Results for films with (001) faces that contain carbon: mean nearest-neighbour distance and surface energy

For 18 films with (001) faces that contain carbon, the mean nearest-neighbour distance and surface energy were calculated with PET-OMAD-S in UPET 0.3.1. The results are given below.

```
crystal       crystal structure    film  mean nearest-neighbour distance (Å)  surface energy (J/m²)
NbC(001)              rock salt   4.4 Å                                2.099                   1.60
Nb2CN(001)                 Pmmn  12.5 Å                                2.149                   2.01
ScZr2C3(001)             I4/mmm  13.8 Å                                2.280                   1.69
ScC(001)              rock salt  18.5 Å                                2.305                   1.38
Hf2NbC3(001)             I4/mmm  13.6 Å                                2.214                   1.81
Mo2C(001)                  Pbcn   7.8 Å                                2.065                   3.37
Hf3CN2(001)              I4/mmm  13.8 Å                                2.224                   1.23
HfC(001)              rock salt   7.0 Å                                2.247                   1.92
Nb3CN2(001)                Immm   9.5 Å                                2.127                   1.80
Si2C(001)                 Fd-3m   8.1 Å                                1.995                   0.91
ZrC(001)              rock salt   9.4 Å                                2.265                   1.82
Ta2NbC3(001)             I4/mmm  13.5 Å                                2.167                   1.55
MgC2(001)                I4/mmm  11.3 Å                                1.565                   1.06
TaNb2C3(001)               Immm   4.8 Å                                2.157                   3.29
TaC(001)              rock salt  11.1 Å                                2.155                   1.65
ZrTa2C3(001)               Immm   4.8 Å                                2.195                   4.17
Hf2TaC3(001)               Immm  14.5 Å                                2.207                   3.37
Ti3CN2(001)              I4/mmm   6.4 Å                                2.074                   1.32
```

- ZrTa2C3(001) shows the highest surface energy in the table (4.17 J/m²). The lowest surface energy belongs to Si2C(001) (0.91 J/m²).
- No consistent trend links the mean nearest-neighbour distance to the surface energy across these crystals.
- Ta2NbC3(001) and TaNb2C3(001) have nearly the same mean nearest-neighbour distance (2.167 Å and 2.157 Å) but clearly different surface energy (1.55 J/m² and 3.29 J/m²).